Calculations with PBEsol, carried out in VASP, provide the maximum atomic spin moment, maximum gap near the Fermi level, change in volume per atom and distance to the site's neighbours of the 9 point defects in crystals that contain oxygen listed below.

| crystal | crystal structure | defect | max. spin moment of an atom (μB) | max. gap near the Fermi level (eV) | change in volume (%) | mean distance to neighbours (Å) |
|---|---|---|---|---|---|---|
| SrSnO3 | R-3 | Al-doped, cell of 30 atoms | 0.14 | 2.773 | -2.3 | 1.970 |
| NaClO3 | P2_1/m | Se-doped, cell of 30 atoms | 0.22 | 4.257 | 1.7 | 1.681 |
| TiSiO4 | P2/c | 12.5% N | 0.52 | 0.916 | 1.5 | 1.892 |
| SnO2 | P1 | 12.5% N | 0.61 | 0.923 | 0.7 | 2.078 |
| HfO2 | Pca2_1 | 12.5% Nb | 0.69 | 3.186 | -0.5 | 2.112 |
| Li3CrO4 | Pmn2_1 | 12.5% F | 1.72 | 2.375 | 0.8 | 1.906 |
| Sr2MnO4 | I4/mmm | Ga-doped, cell of 28 atoms | 2.54 | 0.699 | 1.5 | 1.965 |
| Na4FeO4 | P-1 | 6.25% Mg | 3.75 | 0.352 | -1.1 | 2.100 |
| Gd2SO2 | P-3m1 | 8.33% N | 6.78 | 1.760 | 0.2 | 2.295 |

As a rule, though not without exceptions, the crystals with the larger change in volume per atom are those with the smaller distance to the site's neighbours. One exception is Gd2SO2 with 8.33% N, compared with Al-doped SrSnO3. Although the change in volume per atom of Gd2SO2 with 8.33% N is larger (0.2 % against -2.3 %), its distance to the site's neighbours (2.295 Å) is larger than that of Al-doped SrSnO3 (1.970 Å). The largest distance to the site's neighbours in the table belongs to Gd2SO2 with 8.33% N (2.295 Å). The smallest belongs to Se-doped NaClO3 (1.681 Å).